**Calculated density and volume per atom across crystals with the wurtzite structure**

We run VASP 6.6.1 with RPBE+D3(BJ) on 7 crystals with the wurtzite structure and report their calculated density and volume per atom in the table. Unlike the other columns, the mean atomic mass depends only on the formula.

```
crystal,density (g/cm³),volume per atom (Å³),mean atomic mass (u)
BN,3.58,5.8,12
SiC,3.47,9.6,20
ZnO,5.88,11.5,41
AlN,3.50,9.7,20
ZnS,4.45,18.2,49
GaN,6.43,10.8,42
CdS,5.12,23.4,72
```

Crystals with a higher mean atomic mass mostly have a larger volume per atom as well. GaN and ZnO run against this tendency: GaN has the higher mean atomic mass of the two (42 u against 41 u), yet its volume per atom, 10.8 Å³, is smaller than that of ZnO, 11.5 Å³. In BN 5.8 Å³, AlN 9.7 Å³, GaN 10.8 Å³, each step down the group raises the volume per atom.